**Elastic constant C44, Young's modulus, elastic constant C12 and elastic constant C33 of crystals of four elements from calculation**

Here you find 11 crystals of four elements with their elastic constant C44, Young's modulus, elastic constant C12 and elastic constant C33, each calculated with MACE-MPA-0 in MACE 0.3.16.

```
crystal      structure  C44 (GPa)  Young's modulus (GPa)  C12 (GPa)  C33 (GPa)
Sc2Hf3C4O          R3m     129.38                  335.9      113.7        355
WMoTe2O12       P4/mmm      66.21                  273.5       33.2        463
TaNb2Co8Mo         R3m      74.63                  212.7      176.1        342
Sr2NbGaO6       P4/mmm      79.41                  211.4       87.0        218
YAlFe3Si      P6_3/mmc      91.20                  200.5       82.6        237
TiCrMoN3          P3m1      77.66                  181.3      168.9        273
AlGa4P2N3          R3m      49.46                  131.0       50.8        250
AlGaPN            P3m1      45.37                  120.2       60.8        206
Ti3Co3Si2Pb      P-62m      87.34                  119.6       92.9        198
Li2Ga2CdSn         R3m      15.74                   44.3       22.9         62
Na2Li4InSb        R-3m      17.31                   43.4       14.9         53
```

The Young's modulus is highest for Sc2Hf3C4O, at 335.9 GPa, and lowest for Na2Li4InSb, at 43.4 GPa. In general, a higher elastic constant C33 goes with a higher Young's modulus in this table. TiCrMoN3 does not fit this tendency: its elastic constant C33 is higher than that of Sr2NbGaO6 (273 GPa against 218 GPa), yet its Young's modulus is lower, 181.3 GPa against 211.4 GPa. Averaged over the 3 crystals that contain oxygen, the Young's modulus comes to 273.6 GPa. The other crystals give a mean of 131.6 GPa.